We calculated the work function and density of states near the Fermi level of 18 films that contain iridium with LDA, using SIESTA, and collected the results in the table. The crystal structures were relaxed beforehand with another method, PBEsol.

```
crystal,crystal structure,film,work function (eV),DOS within 0.2 eV of the Fermi level (states/eV per atom)
Al6Cu3Ir(11-20),–,"8 Å, Al at the surface",4.671,0.27
Ir2Ru3B10(100),–,"7 Å, Ir at the surface",5.382,0.31
CoNi2IrSi8(100),–,"8 Å, Ir at the surface",5.118,0.33
LiGa2Ir(110),Heusler,6.4 Å,4.428,0.36
Al2CoIr(110),Heusler,12.4 Å,5.018,0.41
IrRuSi4(11-20),R-3m,3.8 Å,4.897,0.42
CoNiIrSi6(11-20),P3m1,3.9 Å,4.827,0.43
PtIrSi2(010),P2_1/m,5.3 Å,4.916,0.43
IrSi(001),Pnma,12.6 Å,4.928,0.45
NiIrSi2(110),Pmm2,4.5 Å,5.151,0.54
ZrTaIr2Si2(100),Pmn2_1,3.9 Å,4.082,0.67
Al3Ir(010),C2/m,4.4 Å,4.419,0.71
VRh5Ir3(100),–,"8 Å, Ir at the surface",4.824,1.22
Co3Ir2(0001),–,"10 Å, Ir at the surface",5.697,1.33
RhIr3(010),C2/m,6.8 Å,4.616,1.56
Co2PtIr(001),–,"9 Å, Ir at the surface",5.087,1.56
Ni2Ir3(100),C2/m,7.5 Å,5.473,1.59
Pd2RhIr(010),C2/m,6.8 Å,4.911,1.83
```

The work function ranges from 4.082 eV for ZrTaIr2Si2(100) up to 5.697 eV for Co3Ir2(0001). The density of states near the Fermi level does not follow the work function in any clear way here. IrSi(001) and Pd2RhIr(010) have nearly the same work function (4.928 eV and 4.911 eV), but their density of states near the Fermi level differs clearly: 0.45 states/eV per atom against 1.83 states/eV per atom.